For 9 crystals that contain iridium, the densities of states near the Fermi level were calculated at the rSCAN level in VASP. The results are tabulated below. The geometries used were taken from prior relaxations with PBEsol. The mean atomic mass listed was obtained from the formula of each crystal.

| crystal | DOS within 0.2 eV of the Fermi level (states/eV per atom) | mean atomic mass (u) |
|---|---|---|
| Ni2PdIrSi4 (Pm) | 0.230 | 66 |
| Al3NiIrRu (P4mm) | 0.255 | 72 |
| Ir2RuSi6 (I4/mmm) | 0.414 | 73 |
| SrYIr4C4 (F222) | 0.421 | 99 |
| NiIrGe (P6_3/mmc) | 0.499 | 108 |
| CoIrGe (P6_3/mmc) | 0.646 | 108 |
| ZrTaZnIr (P4mm) | 0.762 | 132 |
| Hf2NiIr (P4/mmm) | 0.754 | 152 |
| NbIr6W (P-6m2) | 0.434 | 179 |

As a rule, where the mean atomic mass was higher, the density of states near the Fermi level was higher too. NbIr6W and CoIrGe went against this trend. NbIr6W had the higher mean atomic mass of the two (179 u against 108 u), yet its density of states near the Fermi level was lower: 0.434 states/eV per atom against 0.646 states/eV per atom. ZrTaZnIr came out with the highest density of states near the Fermi level, 0.762 states/eV per atom. At the other end, Ni2PdIrSi4 gave 0.230 states/eV per atom.